Listed below are density and effective hole mass for 8 crystals that contain germanium. None of the values is measured, since all come from rVV10 calculations in the unnamed plane-wave code.

```
crystal    structure  density (g/cm³)  hole mass (mₑ)
GeBi2Te4        R-3m             7.00             0.1
Ge7SnS8           Cm             4.04             0.6
GePbO2        P4/nmm             7.15             1.2
GeSnO2        Cmc2_1             5.43             1.1
ScGe2SbS5       P3m1             3.93             1.3
SiGeSn2O8       Immm             5.99             1.5
GeSnPb2F8       P4mm             6.65             3.4
GeO             Cmce             4.71             1.4
```

The density and the effective hole mass do not appear to be related in any clear way in these data. Of the crystals listed, GePbO2 has the highest density, at 7.15 g/cm³. The lowest density belongs to ScGe2SbS5, at 3.93 g/cm³.